### Formation energy, lattice parameter a and band gap of crystals with the cubic perovskite structure

For this part of the report we calculated the formation energy, lattice parameter a and band gap of 10 crystals with the cubic perovskite structure using r2SCAN in GPAW 26.7.0, and the results are collected in the table. The mean atomic mass column is simply worked out from each formula.

```
crystal  formation energy (eV/atom)  mean atomic mass (u)  a (Å)  band gap (eV)
ScAlO3                        -3.12                 23.99  3.618           1.81
RbHgBr3                       -1.25                105.15  5.583           0.00
KPdF3                         -2.03                 40.50  4.259           0.00
AlInO3                        -2.05                 37.96  3.673           0.00
BaAgF3                        -2.59                 60.44  4.520           0.67
PbTiO3                        -2.50                 60.61  3.940           1.92
NaPbI3                        -0.97                122.18  6.317           1.63
CsGaCl3                       -1.61                 61.80  5.136           0.00
BaRuO3                        -1.99                 57.28  4.025           0.00
CsCdH3                        -0.06                 49.67  4.296           0.00
```

The lattice parameter a ranges from 3.618 Å for ScAlO3 up to 6.317 Å for NaPbI3. Crystals with a higher mean atomic mass mostly also have a larger lattice parameter a. One case that goes against this is PbTiO3 compared with CsCdH3. With a mean atomic mass of 60.61 u against 49.67 u, PbTiO3 has the higher mean atomic mass, but its lattice parameter a of 3.940 Å is smaller than the 4.296 Å of CsCdH3. The 4 crystals that contain oxygen have a mean lattice parameter a of 3.814 Å, compared with 5.019 Å for the others. PbTiO3 (60.61 u) and CsGaCl3 (61.80 u) hardly differ in mean atomic mass. Their lattice parameters a, however, are 3.940 Å and 5.136 Å.